## Sheets that contain selenium: minimum direct gap, ionisation energy and electron affinity

We ran HSE06@PBE calculations in GPAW for 13 sheets that contain selenium. The table shows the resulting minimum direct gap, ionisation energy and electron affinity. Before these calculations, all structures had been relaxed with rev-vdW-DF2.

| crystal | form | minimum direct gap (eV) | ionisation energy (eV) | electron affinity (eV) |
|---|---|---|---|---|
| Sb2Se3 | 2 layers | 1.358 | 5.3 | 4.06 |
| ZrSe2 | 2 layers | 2.127 | 6.0 | 4.77 |
| PbSe | 3 layers | 1.438 | 4.8 | 3.34 |
| PtSn3Se8 | single layer | 1.447 | 6.2 | 4.78 |
| Sb4Te5Se | 2 layers | 0.606 | 4.8 | 4.27 |
| ZrSeS | single layer | 2.365 | 6.3 | 4.70 |
| PbSeO3 | single layer | 5.011 | 6.8 | 1.95 |
| PdSeO3 | single layer | 2.834 | 6.3 | 3.75 |
| WSe2 | turned 180°, Se over W | 2.224 | 5.2 | 3.35 |
| PtSnSe2S2 | 2 layers | 1.530 | 6.0 | 4.64 |
| Ge4TeSe3 | 2 layers | 0.969 | 4.4 | 3.48 |
| PtSnSe4 | 2 layers | 1.400 | 5.9 | 4.55 |
| Sb4Te3Se3 | single layer | 1.254 | 5.3 | 4.34 |

Where the minimum direct gap is larger, the ionisation energy is usually higher too. PbSe breaks the pattern when set beside Sb4Te3Se3. Its minimum direct gap is larger (1.438 eV against 1.254 eV). Its ionisation energy, however, is lower (4.8 eV against 5.3 eV). The minimum direct gap of PbSe (1.438 eV) is close to that of PtSn3Se8 (1.447 eV). The ionisation energy, however, is 4.8 eV for PbSe and 6.2 eV for PtSn3Se8.